Below are defect formation energy and maximum gap near the Fermi level of 13 cadmium vacancies in crystals that contain tellurium, calculated with PBEsol using VASP.

```json
[
  {"crystal": "Cd5TeSeS3", "crystal structure": "R3m", "defect": "Cd vacancy (site 4 of 5), cell of 29 atoms", "defect formation energy (eV)": 3.4, "max. gap near the Fermi level (eV)": 0.60},
  {"crystal": "Zn2Cd3TeS4", "crystal structure": "I-4m2", "defect": "Cd vacancy (next to 4 S), cell of 29 atoms", "defect formation energy (eV)": 3.4, "max. gap near the Fermi level (eV)": 1.14},
  {"crystal": "Cd3TeSeS", "crystal structure": "P3m1", "defect": "Cd vacancy (next to 3 S and 1 Se), cell of 23 atoms", "defect formation energy (eV)": 3.0, "max. gap near the Fermi level (eV)": 0.72},
  {"crystal": "Cd4TeSeS2", "crystal structure": "R3m", "defect": "Cd vacancy (next to 1 S and 3 Se), cell of 31 atoms", "defect formation energy (eV)": 3.0, "max. gap near the Fermi level (eV)": 0.47},
  {"crystal": "Zn2Cd2TeSe3", "crystal structure": "P3m1", "defect": "Cd vacancy (next to 4 Se), cell of 31 atoms", "defect formation energy (eV)": 2.8, "max. gap near the Fermi level (eV)": 0.80},
  {"crystal": "Cd5Te4Se", "crystal structure": "R3m", "defect": "Cd vacancy (site 3 of 5), cell of 29 atoms", "defect formation energy (eV)": 2.8, "max. gap near the Fermi level (eV)": 0.75},
  {"crystal": "ZnCdTeSe", "crystal structure": "P3m1", "defect": "Cd vacancy, cell of 35 atoms", "defect formation energy (eV)": 2.7, "max. gap near the Fermi level (eV)": 0.87},
  {"crystal": "Cd3Te2Se", "crystal structure": "Pm", "defect": "Cd vacancy (site 6 of 6), cell of 23 atoms", "defect formation energy (eV)": 2.6, "max. gap near the Fermi level (eV)": 0.71},
  {"crystal": "ZnCd5Te3Se3", "crystal structure": "Cm", "defect": "Cd vacancy (site 1 of 5), cell of 35 atoms", "defect formation energy (eV)": 2.6, "max. gap near the Fermi level (eV)": 0.58},
  {"crystal": "Cd2TeSe", "crystal structure": "C222", "defect": "Cd vacancy, −3.6% biaxial strain in the (110) plane, cell of 31 atoms", "defect formation energy (eV)": 2.4, "max. gap near the Fermi level (eV)": 0.49},
  {"crystal": "ZnCd4Te5", "crystal structure": "R3m", "defect": "Cd vacancy (site 4 of 4), cell of 29 atoms", "defect formation energy (eV)": 2.3, "max. gap near the Fermi level (eV)": 0.51},
  {"crystal": "ZnCdTe2", "crystal structure": "P3m1", "defect": "Cd vacancy, cell of 35 atoms", "defect formation energy (eV)": 2.1, "max. gap near the Fermi level (eV)": 0.79},
  {"crystal": "CdTe", "crystal structure": "I-4m2", "defect": "Cd vacancy, +0.75% biaxial strain in the (001) plane, cell of 31 atoms", "defect formation energy (eV)": 1.6, "max. gap near the Fermi level (eV)": 0.71}
]
```

The 4 crystals that contain sulfur have a mean defect formation energy of 3.2 eV, the others one of 2.4 eV. Across these crystals, knowing the defect formation energy says little about the maximum gap near the Fermi level.

The energies assume neutral defects and atoms exchanged with the pure elements.